This table holds lattice parameter a and lattice parameter b of 6 crystals of space group Pm that contain tellurium. Each value is a PBEsol+D3(BJ) result from SIESTA 5.4.2.

| crystal | a (Å) | b (Å) |
|---|---|---|
| MgCd5Te6 | 7.8763 | 4.556 |
| MgCd2Te3 | 7.8664 | 4.555 |
| Mg5CdTe6 | 7.8558 | 4.544 |
| Sb2As2Te5Se | 7.1053 | 4.107 |
| In4TeSe2S | 6.9596 | 4.038 |
| Ga2In2TeSe3 | 6.8224 | 3.930 |

The order by lattice parameter a and the order by lattice parameter b agree without exception. Mean lattice parameter a: 6.9624 Å for the 3 crystals that contain selenium, 7.8662 Å for the others.